Exercise: mean nearest-neighbour distance and surface energy for a set of films with (001) faces

The mean nearest-neighbour distance and surface energy of 13 films with (001) faces appear in the table that follows. They come from calculations with PET-MAD-S 1.6, carried out in UPET.

\begin{tabular}{lrrrr}
\hline
crystal & crystal structure & film & mean nearest-neighbour distance (Å) & surface energy (J/m²) \\
\hline
PdSe2(001) & Pa-3 & 12.5 Å & 2.45 & 0.27 \\
WGe2(001) & I4/mmm & 4.1 Å & 2.61 & 1.36 \\
TiO2(001) & Pnma & 9.0 Å & 1.83 & 0.84 \\
CrPbO4(001) & P2\_1/c & 10.4 Å & 1.77 & 0.27 \\
Zr2Ag(001) & I4/mmm & 18.2 Å & 2.99 & 2.54 \\
PtGe(001) & Pnma & 6.1 Å & 2.54 & 1.08 \\
Cu2Rh(001) & I4/mmm & 5.5 Å & 2.57 & 1.82 \\
ScAlN2(001) & I4\_1/amd & 8.4 Å & 2.04 & 1.70 \\
BaTiAg2Se4(001) & I222 & 8.4 Å & 2.57 & 0.28 \\
Ta2VSi6(001) & C222 & 19.6 Å & 2.51 & 2.37 \\
YS(001) & rock salt & 16.6 Å & 2.72 & 0.60 \\
KSbSe2(001) & P2/c & 6.3 Å & 2.72 & 0.14 \\
IrO2(001) & rutile & 6.3 Å & 1.91 & 2.83 \\
\hline
\end{tabular}

The surface energy is highest for IrO2(001) (2.83 J/m²) and lowest for KSbSe2(001) (0.14 J/m²). No clear tendency links the surface energies to the mean nearest-neighbour distances of these crystals.